Computed ionisation energy, band gap and electron affinity of selected films with (11-20) faces

The table lists the ionisation energy, band gap and electron affinity of 7 films with (11-20) faces, calculated with vdW-DF in SIESTA 5.4.2. The structures used in these calculations had previously been relaxed with PBE.

| crystal | crystal structure | film | ionisation energy (eV) | band gap (eV) | electron affinity (eV) |
|---|---|---|---|---|---|
| Ga2SbP(11-20) | R3m | 6.2 Å | 4.87 | 0.3 | 4.61 |
| Ga2In3As4P(11-20) | R3m | 6.3 Å | 5.05 | 0.6 | 4.41 |
| SiC(11-20) | P-6m2 | 6.2 Å | 5.21 | 0.9 | 4.35 |
| AlBN2(11-20) | P3m1 | 5.7 Å | 5.18 | 2.4 | 2.82 |
| PbSbAsO6(11-20) | P312 | 5.2 Å | 6.69 | 2.7 | 3.97 |
| Al2PN(11-20) | R3m | 3.5 Å | 5.87 | 2.8 | 3.10 |
| LiTaO3(11-20) | R3c | 10.4 Å | 6.74 | 3.4 | 3.31 |

The largest band gap in the table is found for LiTaO3(11-20), with 3.4 eV. The smallest band gap is that of Ga2SbP(11-20), with 0.3 eV. For most pairs of crystals in the table, the one with the larger band gap also has the higher ionisation energy. AlBN2(11-20) and SiC(11-20) do not follow this trend. AlBN2(11-20) has the larger band gap (2.4 eV against 0.9 eV), but its ionisation energy is lower (5.18 eV against 5.21 eV). For the 3 crystals that contain phosphorus, the mean band gap is 1.2 eV. For the remaining crystals it is 2.4 eV.